# Crystals that contain nickel: density of states near the Fermi level, Fermi velocity, volume per atom and formation energy

Below are 11 crystals that contain nickel. Their density of states near the Fermi level, Fermi velocity, volume per atom and formation energy were calculated with PBE. The program was Quantum ESPRESSO 7.5.

```json
[
  {"crystal": "Ni2Si", "structure": "I4/mmm", "DOS within 0.2 eV of the Fermi level (states/eV per atom)": 0.45, "mean Fermi velocity (×10⁵ m/s)": 5.98, "volume per atom (Å³)": 12.5, "formation energy (eV/atom)": -0.387},
  {"crystal": "Al2NiCu", "structure": "R3m", "DOS within 0.2 eV of the Fermi level (states/eV per atom)": 0.47, "mean Fermi velocity (×10⁵ m/s)": 5.13, "volume per atom (Å³)": 13.5, "formation energy (eV/atom)": -0.113},
  {"crystal": "AlCoNiIr", "structure": "F-43m", "DOS within 0.2 eV of the Fermi level (states/eV per atom)": 0.75, "mean Fermi velocity (×10⁵ m/s)": 2.59, "volume per atom (Å³)": 12.5, "formation energy (eV/atom)": -0.293},
  {"crystal": "CrNi3", "structure": "R-3m", "DOS within 0.2 eV of the Fermi level (states/eV per atom)": 1.52, "mean Fermi velocity (×10⁵ m/s)": 2.43, "volume per atom (Å³)": 11.0, "formation energy (eV/atom)": 0.061},
  {"crystal": "Co2NiIr", "structure": "Pmm2", "DOS within 0.2 eV of the Fermi level (states/eV per atom)": 1.02, "mean Fermi velocity (×10⁵ m/s)": 2.68, "volume per atom (Å³)": 12.0, "formation energy (eV/atom)": 0.011},
  {"crystal": "NiPt", "structure": "CsCl type", "DOS within 0.2 eV of the Fermi level (states/eV per atom)": 1.70, "mean Fermi velocity (×10⁵ m/s)": 2.91, "volume per atom (Å³)": 13.3, "formation energy (eV/atom)": -0.005},
  {"crystal": "Ni2CuRu", "structure": "P-6m2", "DOS within 0.2 eV of the Fermi level (states/eV per atom)": 1.12, "mean Fermi velocity (×10⁵ m/s)": 3.10, "volume per atom (Å³)": 12.0, "formation energy (eV/atom)": 0.100},
  {"crystal": "FeNi2Pt", "structure": "R-3m", "DOS within 0.2 eV of the Fermi level (states/eV per atom)": 1.05, "mean Fermi velocity (×10⁵ m/s)": 3.29, "volume per atom (Å³)": 12.6, "formation energy (eV/atom)": -0.032},
  {"crystal": "ZnFeNiSn", "structure": "P4mm", "DOS within 0.2 eV of the Fermi level (states/eV per atom)": 0.76, "mean Fermi velocity (×10⁵ m/s)": 2.91, "volume per atom (Å³)": 14.6, "formation energy (eV/atom)": 0.092},
  {"crystal": "NiCu", "structure": "P4/nmm", "DOS within 0.2 eV of the Fermi level (states/eV per atom)": 1.08, "mean Fermi velocity (×10⁵ m/s)": 2.59, "volume per atom (Å³)": 11.4, "formation energy (eV/atom)": 0.020},
  {"crystal": "NbNiSi2", "structure": "I-4m2", "DOS within 0.2 eV of the Fermi level (states/eV per atom)": 0.41, "mean Fermi velocity (×10⁵ m/s)": 4.18, "volume per atom (Å³)": 13.6, "formation energy (eV/atom)": -0.400}
]
```

No crystal in the table has a density of states near the Fermi level above that of NiPt, which is 1.70 states/eV per atom. No crystal has one below that of NbNiSi2, which is 0.41 states/eV per atom. As a rule, a higher formation energy goes with a higher density of states near the Fermi level in this table. Not every pair follows the trend. For ZnFeNiSn, the formation energy is 0.092 eV/atom and the density of states near the Fermi level is 0.76 states/eV per atom. For NiPt, they are -0.005 eV/atom and 1.70 states/eV per atom. So ZnFeNiSn has the higher formation energy but the lower density of states near the Fermi level. Expect PBE to give slightly large volumes. The densities then turn out slightly too low.